A look at the maximum zone-centre phonon frequency without LO shift, Young's modulus and elastic constant C12 of crystals of space group P3m1

Using UPET and PET-OMat-S, I worked out the maximum zone-centre phonon frequency without LO shift, Young's modulus and elastic constant C12 of 17 crystals of space group P3m1. The results are gathered in the table.

\begin{tabular}{lrrr}
\hline
crystal & max. phonon at Γ, no LO shift (cm⁻¹) & Young's modulus (GPa) & C12 (GPa) \\
\hline
AlInB2N4 & 1231.1 & 137 & 218.84 \\
NbAl2Mo3N6 & 739.4 & 419 & 187.93 \\
TiGe3C4 & 729.0 & 241 & 88.76 \\
ZrHfCN & 681.8 & 357 & 132.34 \\
Ti8Al2C3N3 & 642.3 & 311 & 93.02 \\
Co2NCl & 585.7 & 79 & 84.34 \\
CrWMo2N4 & 577.7 & 453 & 178.14 \\
HfTiNbN3 & 538.3 & 328 & 158.21 \\
AlIn5P6 & 422.9 & 84 & 39.87 \\
TiTa2Co8W & 370.2 & 253 & 137.65 \\
ZrHfTi2Cr8 & 361.9 & 146 & 144.02 \\
Ga6Sb3As2P & 331.2 & 79 & 30.63 \\
In6Sb3As2P & 281.5 & 52 & 29.37 \\
Mg3Zn2CdTe6 & 271.3 & 38 & 28.83 \\
Fe3Ni2Rh & 266.1 & 145 & 141.43 \\
MgCdHgTe3 & 243.9 & 34 & 26.16 \\
In2Cu2Bi & 155.3 & 30 & 57.31 \\
\hline
\end{tabular}

I see a general tendency for the Young's modulus to be higher when the maximum zone-centre phonon frequency without LO shift is higher. It is a tendency, not a law. AlInB2N4 and CrWMo2N4 break the pattern. With 1231.1 cm⁻¹, AlInB2N4 has the higher maximum zone-centre phonon frequency without LO shift (against 577.7 cm⁻¹ for CrWMo2N4), while its Young's modulus of 137 GPa is lower than the 453 GPa of CrWMo2N4.

The 7 crystals that contain nitrogen have a mean maximum zone-centre phonon frequency without LO shift of 713.8 cm⁻¹, the others one of 343.3 cm⁻¹. Nearly equal maximum zone-centre phonon frequencies without LO shift need not mean similar Young's moduli. Co2NCl has 585.7 cm⁻¹ and 79 GPa, CrWMo2N4 has 577.7 cm⁻¹ and 453 GPa.